Calculated formation energy, volume per atom, density of states near the Fermi level and density for crystals that contain bismuth

For 9 crystals that contain bismuth, the table gives the formation energy, volume per atom, density of states near the Fermi level and density calculated with PBEsol in VASP 6.6.1.

| crystal | formation energy (eV/atom) | volume per atom (Å³) | DOS within 0.2 eV of the Fermi level (states/eV per atom) | density (g/cm³) |
|---|---|---|---|---|
| InBi2N3 (Immm) | 0.51 | 15.3 | 0.10 | 10.4 |
| GaIn3Bi4 (I-42m) | 0.01 | 28.4 | 0.27 | 9.1 |
| SnBiSbSe4 (R3m) | -0.15 | 25.9 | 0.31 | 7.0 |
| LiPt4Bi2P (P4/mmm) | -0.19 | 23.7 | 0.54 | 10.8 |
| YGaNi3Bi (P-6m2) | -0.29 | 16.7 | 0.86 | 9.0 |
| InNi2BiO6 (R3) | -1.11 | 10.7 | 0.48 | 8.3 |
| FeNiBi2O6 (R3) | -1.18 | 11.3 | 0.49 | 9.2 |
| TiPb2BiO6 (Fm-3m) | -1.63 | 14.0 | 0.20 | 9.1 |
| Sc2RuBiO6 (R3) | -2.24 | 12.4 | 0.46 | 6.7 |

The largest volume per atom in the table belongs to GaIn3Bi4 (28.4 Å³), the smallest to InNi2BiO6 (10.7 Å³). Where the volume per atom is larger, the formation energy tends to be higher too. Against the tendency, SnBiSbSe4 has a larger volume per atom than InBi2N3 (25.9 Å³ against 15.3 Å³) and still a formation energy that is lower, -0.15 eV/atom against 0.51 eV/atom.